**A table of computed maximum atomic spin moments for crystals that contain nitrogen**

Computed values of the maximum atomic spin moments are given for 12 crystals that contain nitrogen. We used LDA within CP2K 2026.2. We used structures relaxed previously with PBEsol. Unlike the other columns, the mean atomic mass comes from the formula.

| crystal | mean atomic mass (u) | max. spin moment of an atom (μB) |
|---|---|---|
| Cr3Fe3Ni2N2 (P-4m2) | 46.89 | 0.00 |
| Ti3Cr2N5 (C2/m) | 31.76 | 2.18 |
| Fe2Mo2N (P4/mmm) | 63.52 | 0.68 |
| AlFe3N4 (R3m) | 31.32 | 0.00 |
| Cr3AgN (P-4m2) | 55.57 | 2.53 |
| Co4N (P-43m) | 49.95 | 1.04 |
| MnCoN (Pnma) | 42.63 | 2.47 |
| RbVCuN2 (P-4m2) | 45.59 | 0.66 |
| TiAlN2 (P3m1) | 25.72 | 0.24 |
| MnN (I4/mmm) | 34.47 | 3.19 |
| VCo3N (P4/mmm) | 48.35 | 1.26 |
| Ti2Cr2CN3 (Cmm2) | 31.72 | 2.19 |

With mean atomic masses of 31.76 u and 31.32 u, Ti3Cr2N5 and AlFe3N4 are almost equal in mean atomic mass. Their maximum atomic spin moments, 2.18 μB and 0.00 μB, are well apart. The mean atomic mass and the maximum atomic spin moment show no clear relation in this table. We separate the 3 crystals that contain iron from the rest. Their mean maximum atomic spin moment is 0.23 μB, against 1.75 μB for the others.